Calculations with rev-vdW-DF2 in VASP gave the maximum gap near the Fermi level and maximum shift of a host atom of 12 sulfur vacancies in crystals that contain sulfur, which are listed here.

| crystal | crystal structure | defect | max. gap near the Fermi level (eV) | max. shift of a host atom (Å) |
|---|---|---|---|---|
| ZrSnSeS3 | P3m1 | S vacancy (site 2 of 3), cell of 23 atoms | 0.460 | 0.706 |
| PtSnS4 | P-3m1 | S vacancy (next to 3 Pt), cell of 23 atoms | 0.391 | 0.046 |
| WS2 | P6_3/mmc | S vacancy, cell of 23 atoms | 0.436 | 0.052 |
| Ga2NiS4 | C2/m | S vacancy (4-fold site), cell of 27 atoms | 0.336 | 1.347 |
| GeSb2S4 | R3m | S vacancy (site 2 of 4), cell of 27 atoms | 0.340 | 0.106 |
| WMo3SeS7 | Cm | S vacancy (site 6 of 7), cell of 23 atoms | 0.353 | 0.042 |
| SbSI | Pnma | S vacancy, cell of 23 atoms | 1.368 | 0.462 |
| GeSnSeS | Pm | S vacancy (next to 3 Sn), cell of 31 atoms | 0.289 | 0.439 |
| Sn4SeS7 | P3m1 | S vacancy (site 3 of 7), cell of 35 atoms | 0.517 | 0.651 |
| NbReW2S8 | Pmm2 | S vacancy (site 4 of 4), cell of 23 atoms | 0.472 | 0.055 |
| MnPS3 | C2/m | S vacancy (site 1 of 2), cell of 29 atoms | 0.759 | 0.305 |
| WMoS4 | P-6m2 | S vacancy (next to 3 W), −1% biaxial strain in the (0001) plane, cell of 23 atoms | 0.629 | 0.055 |

The maximum shift of a host atom ranges from 0.042 Å for the S vacancy in WMo3SeS7 to 1.347 Å for the S vacancy in Ga2NiS4. Sorting by the maximum gap near the Fermi level does not bring the maximum shift of a host atom into any recognizable order. For the 4 crystals that contain tungsten, the mean maximum shift of a host atom is 0.051 Å. For the remaining crystals it is 0.508 Å. Although the S vacancy in Ga2NiS4 and the S vacancy in GeSb2S4 differ little in maximum gap near the Fermi level, with 0.336 eV and 0.340 eV, the maximum shift of a host atom is 1.347 Å for the S vacancy in Ga2NiS4 and 0.106 Å for the S vacancy in GeSb2S4.